Density and volume per atom for a set of crystals that contain sulfur

Listed are 12 crystals that contain sulfur together with their density and volume per atom. The numbers come from calculations with PBE, run in VASP 6.6.1. The mean atomic mass column is derived from the formula and is not a computed property.

```
crystal          mean atomic mass (u)  density (g/cm³)  volume per atom (Å³)
ScS4 (Im-3m)                     34.6             2.76                 20.86
Mg3CdS4 (Pm-3m)                  39.2             3.47                 18.75
Zn4S3O (I-42m)                   46.7             4.33                 17.93
Ga2SeS3 (R3m)                    52.4             3.30                 26.39
Ga2S (P4/mmm)                    57.2             3.31                 28.66
Zr2SF (P4/mmm)                   58.4             6.15                 15.76
As2S (P6/mmm)                    60.6             5.36                 18.78
PtSeS4 (P1)                      67.0             4.49                 24.79
InReS4 (F-43m)                   71.5             6.85                 17.34
Cd4Se3S (Cm)                     89.8             5.16                 28.93
Sn4S (Pm-3m)                    101.4             5.43                 31.00
LiW6S (Fm-3m)                   142.8            15.32                 15.47
```

- There is a general tendency for a higher mean atomic mass to go with a higher density. Do not expect it to hold for every pair.
- The trend does not hold for Cd4Se3S compared with Zr2SF. Although Cd4Se3S has the higher mean atomic mass, 89.8 u against 58.4 u, its density of 5.16 g/cm³ is lower than the 6.15 g/cm³ of Zr2SF.
- The volume per atom of Cd4Se3S is 28.93 Å³, that of Zr2SF only 15.76 Å³. This is why Cd4Se3S ends up less dense although its atoms are heavier, since density is mass per atom over volume per atom.
- Of all entries, LiW6S has the highest density (15.32 g/cm³) and ScS4 has the lowest density (2.76 g/cm³).